For 8 films with (11-20) faces that contain oxygen, the following table gives the electron affinity and ionisation energy as calculated with PBE in Quantum ESPRESSO 7.5.

```json
[
  {"crystal": "LiNiIO6(11-20)", "crystal structure": "P312", "film": "9.9 Å", "electron affinity (eV)": 7.2, "ionisation energy (eV)": 7.264},
  {"crystal": "ZnGeO3(11-20)", "crystal structure": "R3c", "film": "5.1 Å", "electron affinity (eV)": 5.3, "ionisation energy (eV)": 6.767},
  {"crystal": "AlAuO2(11-20)", "crystal structure": "P6_3/mmc", "film": "7.3 Å", "electron affinity (eV)": 4.1, "ionisation energy (eV)": 4.776},
  {"crystal": "MgZnO2(11-20)", "crystal structure": "R-3m", "film": "4.6 Å", "electron affinity (eV)": 4.1, "ionisation energy (eV)": 4.354},
  {"crystal": "Mg3ZnO4(11-20)", "crystal structure": "P3m1", "film": "6.6 Å", "electron affinity (eV)": 3.1, "ionisation energy (eV)": 5.513},
  {"crystal": "HfAl2PbO6(11-20)", "crystal structure": "P-3m1", "film": "5.2 Å", "electron affinity (eV)": 2.7, "ionisation energy (eV)": 4.755},
  {"crystal": "LaAuO2(11-20)", "crystal structure": "R-3m", "film": "3.9 Å", "electron affinity (eV)": 2.0, "ionisation energy (eV)": 4.949},
  {"crystal": "CsKO(11-20)", "crystal structure": "–", "film": "8 Å, K at the surface", "electron affinity (eV)": 1.4, "ionisation energy (eV)": 1.872}
]
```

LiNiIO6(11-20) has the highest ionisation energy in the table, 7.264 eV, and CsKO(11-20) has the lowest, 1.872 eV. Where the ionisation energy is higher, the electron affinity is mostly larger too. The tendency does not hold for LaAuO2(11-20) and MgZnO2(11-20). With 4.949 eV against 4.354 eV, LaAuO2(11-20) has the higher ionisation energy, yet its electron affinity is smaller: 2.0 eV against 4.1 eV.